**A table of volume per atom and band gap for crystals of four elements**

The volume per atom and band gap shown below were not measured but calculated, with PBE+D3(BJ) in CP2K 2026.2, for 18 crystals of four elements. One column needs no calculation at all: the mean atomic mass comes straight from the formula of each crystal.

```json
[
  {"crystal": "LuAl2GaO6", "structure": "R3", "mean atomic mass (u)": 39.47, "volume per atom (Å³)": 10.1, "band gap (eV)": 4.033},
  {"crystal": "Si3Ge2SnN8", "structure": "Pm", "mean atomic mass (u)": 32.88, "volume per atom (Å³)": 12.0, "band gap (eV)": 2.627},
  {"crystal": "CsCdIF2", "structure": "Pmmm", "mean atomic mass (u)": 82.04, "volume per atom (Å³)": 27.3, "band gap (eV)": 2.262},
  {"crystal": "Al2GaInN4", "structure": "I-42m", "mean atomic mass (u)": 36.82, "volume per atom (Å³)": 11.9, "band gap (eV)": 1.865},
  {"crystal": "LuAgSeS", "structure": "I4_1md", "mean atomic mass (u)": 98.47, "volume per atom (Å³)": 21.8, "band gap (eV)": 0.781},
  {"crystal": "Na4MgTe2Cl2", "structure": "I4/mmm", "mean atomic mass (u)": 49.15, "volume per atom (Å³)": 25.2, "band gap (eV)": 0.686},
  {"crystal": "Ga3InAs3P", "structure": "Pm", "mean atomic mass (u)": 72.47, "volume per atom (Å³)": 23.7, "band gap (eV)": 0.235},
  {"crystal": "CdAg2GeSe4", "structure": "I-42m", "mean atomic mass (u)": 89.58, "volume per atom (Å³)": 26.3, "band gap (eV)": 0.000},
  {"crystal": "GaSbTe2Se", "structure": "R3m", "mean atomic mass (u)": 105.13, "volume per atom (Å³)": 27.2, "band gap (eV)": 0.000},
  {"crystal": "Al2InAsP4", "structure": "P3m1", "mean atomic mass (u)": 45.95, "volume per atom (Å³)": 21.9, "band gap (eV)": 0.000},
  {"crystal": "Ga3InSb2As2", "structure": "Amm2", "mean atomic mass (u)": 89.67, "volume per atom (Å³)": 27.6, "band gap (eV)": 0.000},
  {"crystal": "GaInTeSe", "structure": "P-6m2", "mean atomic mass (u)": 97.78, "volume per atom (Å³)": 30.1, "band gap (eV)": 0.000},
  {"crystal": "AlGa3C2O2", "structure": "Pm", "mean atomic mass (u)": 36.52, "volume per atom (Å³)": 12.4, "band gap (eV)": 0.000},
  {"crystal": "GaIn2AsN2", "structure": "P3m1", "mean atomic mass (u)": 67.05, "volume per atom (Å³)": 18.1, "band gap (eV)": 0.000},
  {"crystal": "Ga2InAsN2", "structure": "I-4m2", "mean atomic mass (u)": 59.53, "volume per atom (Å³)": 16.5, "band gap (eV)": 0.000},
  {"crystal": "AlGaPN", "structure": "Pmm2", "mean atomic mass (u)": 35.42, "volume per atom (Å³)": 15.1, "band gap (eV)": 0.000},
  {"crystal": "AlGaCO", "structure": "Pm", "mean atomic mass (u)": 31.18, "volume per atom (Å³)": 12.1, "band gap (eV)": 0.000},
  {"crystal": "GaBSbAs", "structure": "Pmm2", "mean atomic mass (u)": 69.30, "volume per atom (Å³)": 20.6, "band gap (eV)": 0.000}
]
```

If we sort the table by volume per atom, GaInTeSe comes out on top with 30.1 Å³, and LuAl2GaO6 sits at the bottom with 10.1 Å³. As a rule of thumb for this table, a larger volume per atom mostly comes with a higher mean atomic mass, even if not every pair of crystals follows it. An exception can be found in CsCdIF2 and LuAgSeS. With 27.3 Å³, CsCdIF2 has a larger volume per atom than LuAgSeS with 21.8 Å³, yet its mean atomic mass (82.04 u) is lower than the mean atomic mass of LuAgSeS (98.47 u). It can also help to split the table into groups. The 3 crystals that contain oxygen have a mean volume per atom of 11.5 Å³, while the rest have a mean of 21.7 Å³.

It is worth remembering that such calculations say nothing about whether each of these crystals can be produced, and a few of them exist only on paper.